Worked example: band gap and effective hole mass of crystals that contain gallium

For this exercise we take 7 crystals that contain gallium and tabulate their band gap and effective hole mass. Every value was calculated with PBEsol, using the unnamed code.

\begin{tabular}{lrr}
\hline
crystal & band gap (eV) & hole mass (mₑ) \\
\hline
AlGaInAs3 (Cc) & 0.58 & 0.1 \\
AlGaSbP (I-4m2) & 0.31 & 0.1 \\
YGaO3 (C2/m) & 2.87 & 2.4 \\
Sc4GaN5 (I4/m) & 0.51 & 0.4 \\
Al2Ga3InN6 (P3m1) & 1.10 & 0.6 \\
YGa2BN4 (Cm) & 1.12 & 1.4 \\
Sc3Al3Ga2In3BN12 (P3) & 1.28 & 0.8 \\
\hline
\end{tabular}

The band gap is largest for YGaO3 (2.87 eV) and smallest for AlGaSbP (0.31 eV). The effective hole mass and the band gap broadly rise together: the crystals with a larger effective hole mass are, for the most part, those with a larger band gap. Compare Sc4GaN5 with AlGaInAs3: Sc4GaN5 has the larger effective hole mass, 0.4 mₑ as against 0.1 mₑ, and yet its band gap (0.51 eV) is smaller than that of AlGaInAs3 (0.58 eV).